# Table of mean nearest-neighbour distance and surface energy: films with (010) faces

We ran MACE-MPA-0 calculations in MACE 0.3.16 for 10 films with (010) faces, and the table shows the resulting mean nearest-neighbour distance and surface energy.

| crystal | crystal structure | film | mean nearest-neighbour distance (Å) | surface energy (J/m²) |
|---|---|---|---|---|
| TiVO4(010) | Cmmm | 6.5 Å | 1.86 | 0.32 |
| ZnAs(010) | Pbca | 7.3 Å | 2.47 | 0.53 |
| TaNbO5(010) | P2_1/m | 3.9 Å | 1.87 | 0.55 |
| FeAsS(010) | P2_1/c | 14.0 Å | 2.22 | 1.06 |
| YSc3InN5(010) | Imm2 | 6.9 Å | 2.26 | 1.10 |
| AlCu(010) | P2_1/m | 8.1 Å | 2.45 | 1.32 |
| W2Si3Ge(010) | Amm2 | 9.2 Å | 2.56 | 1.73 |
| CrWSi4(010) | C2/m | 9.4 Å | 2.48 | 2.25 |
| W3Mo2Si10(010) | Fmmm | 7.9 Å | 2.57 | 2.31 |
| CoNiRu(010) | Pmm2 | 5.3 Å | 2.48 | 2.57 |

Of all entries, TiVO4(010) has the lowest surface energy and CoNiRu(010) the highest, at 0.32 J/m² and 2.57 J/m² respectively. There is a general trend in the table for the mean nearest-neighbour distance to be larger where the surface energy is higher. The trend does not hold for FeAsS(010) and ZnAs(010). FeAsS(010) has a higher surface energy than ZnAs(010) (1.06 J/m² and 0.53 J/m²). Its mean nearest-neighbour distance of 2.22 Å is still smaller than the 2.47 Å of ZnAs(010). Grouping the rows helps here: the crystals that contain silicon, 3 in all, have a mean surface energy of 2.10 J/m², and the others have a mean of 1.06 J/m².